## Films that contain germanium compared by minimum direct gap and electron affinity

This table gives the minimum direct gap and electron affinity of 11 films that contain germanium. The figures were calculated, using WC within SIESTA. Note for reference: the atomic positions and cells were relaxed with PBEsol before these calculations were run.

| crystal | crystal structure | film | minimum direct gap (eV) | electron affinity (eV) |
|---|---|---|---|---|
| TiGeO4(010) | Cmmm | 6.4 Å | 1.757 | 6.059 |
| CdGeN2(11-20) | P3m1 | 4.9 Å | 0.296 | 5.023 |
| GeSn2Te2Se(11-20) | P3m1 | 8.5 Å | 0.728 | 4.006 |
| Ge5Sn(010) | Imm2 | 18.5 Å, H-capped | 0.216 | 3.883 |
| SiGe(0001) | R-3m | 19.2 Å, H-capped | 1.053 | 3.673 |
| Si5Ge(100) | Imm2 | 7.7 Å, H-capped | 1.106 | 3.537 |
| Si2Ge3Sn(11-20) | P3m1 | 8.1 Å, H-capped | 1.232 | 3.268 |
| Ge3Sn(110) | C2/m | 4.0 Å, H-capped | 2.306 | 3.041 |
| SiGe2Sn(11-20) | P3m1 | 6.2 Å, H-capped | 2.272 | 3.024 |
| Si4GeSn(010) | Cm | 4.0 Å, H-capped | 2.009 | 2.972 |
| Li4SiGeO6(010) | Cm | 9.5 Å | 4.277 | 1.782 |

The minimum direct gap and the electron affinity tend to move in opposite directions: a larger minimum direct gap mostly goes with a smaller electron affinity. The trend does not hold for TiGeO4(010) and Ge5Sn(010). Although the minimum direct gap of TiGeO4(010) is larger (1.757 eV against 0.216 eV), its electron affinity of 6.059 eV is larger than the 3.883 eV of Ge5Sn(010). For the minimum direct gap, the extremes are Li4SiGeO6(010) (4.277 eV) and Ge5Sn(010) (0.216 eV), the former being the largest and the latter the smallest.